For 9 films with (11-20) faces, the band gap, ionisation energy and electron affinity given below were computed with GPAW 26.7.0 at the RPBE+D3 level. The geometries used here were obtained from an earlier relaxation with PBEsol.

| crystal | crystal structure | film | band gap (eV) | ionisation energy (eV) | electron affinity (eV) |
|---|---|---|---|---|---|
| SrCaF4(11-20) | R-3m | 7.9 Å | 5.46 | 6.50 | 1.03 |
| SrPbF4(11-20) | R-3m | 8.3 Å | 4.86 | 5.98 | 1.12 |
| CdZnS2(11-20) | R3m | 7.9 Å | 2.14 | 5.95 | 3.81 |
| Ag2IBr(11-20) | R3m | 6.7 Å | 2.04 | 5.61 | 3.57 |
| AlAs(11-20) | wurtzite | 6.0 Å | 1.00 | 5.37 | 4.36 |
| GaAlAs2(11-20) | R3m | 10.0 Å | 0.82 | 4.95 | 4.12 |
| CdSiCS(11-20) | P3m1 | 10.0 Å | 0.91 | 4.66 | 3.75 |
| Sn(11-20) | R-3 | 7.0 Å, H-capped | 0.83 | 4.52 | 3.70 |
| GaIn2Sb3(11-20) | P3m1 | 9.0 Å | 0.80 | 4.32 | 3.52 |

In general, the band gap is larger where the ionisation energy is higher, although the relation is not strict. A counterexample is given by GaAlAs2(11-20) and CdSiCS(11-20). With an ionisation energy of 4.95 eV, GaAlAs2(11-20) exceeds CdSiCS(11-20) (4.66 eV) in this respect, but its band gap, 0.82 eV, is smaller than the 0.91 eV found for CdSiCS(11-20).